Here are 14 crystals of three elements. For each one the table gives the mean nearest-neighbour distance, formation energy and density. These are calculated values, from PET-MAD-S 1.6 runs in UPET 0.3.1.

| crystal | mean nearest-neighbour distance (Å) | formation energy (eV/atom) | density (g/cm³) |
|---|---|---|---|
| PdSbSe (P2_13) | 2.6463 | -0.44 | 7.78 |
| Zn2Cu3Pd (P-3m1) | 2.5088 | -0.21 | 9.34 |
| Na4H3F (Pm-3m) | 2.3510 | -0.95 | 1.82 |
| MgZnGa (I-4m2) | 2.5935 | 0.17 | 4.21 |
| YPtSb (half-Heusler) | 2.8489 | -1.37 | 9.46 |
| AlPtMo6 (P-4m2) | 2.5317 | -0.20 | 10.79 |
| Mg3SeS2 (P-6m2) | 2.6395 | -1.53 | 3.17 |
| TiMoSi4 (Amm2) | 2.4913 | -0.35 | 5.14 |
| Cs2AgBi (Cmcm) | 3.3212 | -0.43 | 5.51 |
| AuHF2 (P4/mmm) | 1.9102 | -0.62 | 6.45 |
| TaNb6P7 (P-6m2) | 2.5415 | -1.10 | 7.11 |
| Sb3Se2S (P-3m1) | 2.9176 | 0.06 | 6.14 |
| Nb2MoN3 (P-6m2) | 2.2050 | -1.03 | 8.44 |
| ThRu3Si2 (P6/mmm) | 2.5551 | -0.76 | 10.07 |

These crystals show no clear relation between mean nearest-neighbour distance and formation energy. Zn2Cu3Pd has a mean nearest-neighbour distance of 2.5088 Å, and TaNb6P7 one of 2.5415 Å. That is nearly the same. Yet the formation energy is -0.21 eV/atom for Zn2Cu3Pd and -1.10 eV/atom for TaNb6P7.